**Calculated minimum direct gaps for crystals that contain silicon**

For 10 crystals that contain silicon, minimum direct gaps were calculated with GLLB-SC using GPAW 26.7.0. The results are given below. The crystal structures were relaxed beforehand with r2SCAN. The mean atomic mass follows from the chemical formula and is therefore not an output of the calculations.

<table>
<tr><th>crystal</th><th>mean atomic mass (u)</th><th>minimum direct gap (eV)</th></tr>
<tr><td>HfSi2O6 (C222)</td><td>36.7</td><td>9.445</td></tr>
<tr><td>Si2GeO6 (C2/c)</td><td>25.0</td><td>6.606</td></tr>
<tr><td>SnSiO4 (Pmma)</td><td>35.1</td><td>5.264</td></tr>
<tr><td>SiC (P-6m2)</td><td>20.0</td><td>3.458</td></tr>
<tr><td>TiSiC2 (R3m)</td><td>25.0</td><td>2.482</td></tr>
<tr><td>Si4Ge (C2/m)</td><td>37.0</td><td>1.330</td></tr>
<tr><td>Si7Sn (I-42m)</td><td>39.4</td><td>0.998</td></tr>
<tr><td>Si3Sn (P-4m2)</td><td>50.7</td><td>0.777</td></tr>
<tr><td>Si7Sn (P-43m)</td><td>39.4</td><td>0.470</td></tr>
<tr><td>FeSi (P2_13)</td><td>42.0</td><td>0.412</td></tr>
</table>

Minimum direct gap ranges from 0.412 eV for FeSi to 9.445 eV for HfSi2O6. A larger minimum direct gap is mostly accompanied by a lower mean atomic mass. Compare HfSi2O6 (minimum direct gap 9.445 eV, mean atomic mass 36.7 u) with SiC (minimum direct gap 3.458 eV, mean atomic mass 20.0 u). Here the crystal with the larger minimum direct gap has the higher mean atomic mass. For the subset of 3 crystals that contain oxygen, the average minimum direct gap is 7.105 eV. The complementary subset averages 1.418 eV.